# Maximum atomic spin moment and maximum gap near the Fermi level of point defects in crystals that contain oxygen

Calculations with HSE03 in VASP give the maximum atomic spin moment and maximum gap near the Fermi level of the 8 point defects in crystals that contain oxygen shown in the table. The geometries used here come from an earlier relaxation with r2SCAN.

| crystal | crystal structure | defect | max. spin moment of an atom (μB) | max. gap near the Fermi level (eV) |
|---|---|---|---|---|
| ScIn3O6 | R3 | Ca-doped, cell of 40 atoms | 0.112 | 3.14 |
| Na2MoO4 | spinel | Nb-doped, cell of 56 atoms | 0.230 | 4.70 |
| Na2WO4 | spinel | Ta-doped, cell of 28 atoms | 0.234 | 5.29 |
| Mg2ZnO3 | P2_1/m | Zn vacancy, cell of 23 atoms | 0.308 | 4.29 |
| YScO3 | P2_1/m | Y vacancy, cell of 29 atoms | 0.446 | 3.20 |
| TiNbSbO6 | P-1 | 4.17% N | 0.570 | 2.01 |
| KLaTi2O6 | P4/mmm | N-doped, cell of 40 atoms | 0.570 | 1.44 |
| InCuO2 | R-3m | Cu-on-In antisite, cell of 28 atoms | 0.873 | 0.86 |

As a rule, though not without exception, a crystal with a larger maximum atomic spin moment has a smaller maximum gap near the Fermi level. The trend does not hold for every pair. Ta-doped Na2WO4 has the larger maximum atomic spin moment (0.234 μB against 0.112 μB), yet its maximum gap near the Fermi level is larger than that of Ca-doped ScIn3O6 (5.29 eV against 3.14 eV). The largest maximum gap near the Fermi level in the table belongs to Ta-doped Na2WO4, with 5.29 eV. The smallest belongs to the Cu-on-In antisite in InCuO2, with 0.86 eV.